For 15 crystals that contain arsenic we calculated the mean nearest-neighbour distance and lattice thermal conductivity at 300 K with PET-OMat-S, using UPET, and collected the results in the table below. Keep in mind that the mean atomic mass is fixed by the formula alone and is not a calculated result.

| crystal | mean nearest-neighbour distance (Å) | lattice thermal conductivity at 300 K (W/(m K)) | mean atomic mass (u) |
|---|---|---|---|
| Al6AsN5 (P31m) | 1.9517 | 35.1 | 26 |
| Al2BAs3 (I-4m2) | 2.3237 | 39.4 | 48 |
| LiZnAs (half-Heusler) | 2.5822 | 5.3 | 49 |
| AlGa2AsP2 (Imm2) | 2.3967 | 34.5 | 51 |
| GaAl3As4 (I-42m) | 2.4832 | 35.9 | 56 |
| Ga3AsP2 (P-4m2) | 2.4137 | 28.7 | 58 |
| Al3InAs4 (P-43m) | 2.5130 | 24.3 | 62 |
| Ga3InAs2P2 (P3m1) | 2.4514 | 12.7 | 67 |
| Ga2In2AsP3 (Pmm2) | 2.4623 | 23.0 | 67 |
| GaInAsP (Pmc2_1) | 2.4621 | 20.0 | 73 |
| BaCa2As2 (P-3m1) | 3.0670 | 2.4 | 73 |
| Ga2SbAs (P3m1) | 2.5495 | 12.1 | 84 |
| Ga3InSb2As2 (P3m1) | 2.6002 | 13.6 | 90 |
| Ga2In2Sb3As (Pmm2) | 2.6904 | 8.5 | 101 |
| In2SbAs (P3m1) | 2.7372 | 8.2 | 107 |

The lattice thermal conductivity at 300 K ranges from 2.4 W/(m K) for BaCa2As2 to 39.4 W/(m K) for Al2BAs3. As a rule, the lattice thermal conductivity at 300 K is lower where the mean nearest-neighbour distance is larger. This is a tendency, not a strict law.

Compare Al3InAs4 with Ga3InAs2P2. Although Al3InAs4 has the larger mean nearest-neighbour distance (2.5130 Å, against 2.4514 Å), its lattice thermal conductivity at 300 K of 24.3 W/(m K) is higher than the 12.7 W/(m K) of Ga3InAs2P2. The mean lattice thermal conductivity at 300 K is 33.8 W/(m K) among the 5 crystals that contain aluminium and 13.4 W/(m K) among the others.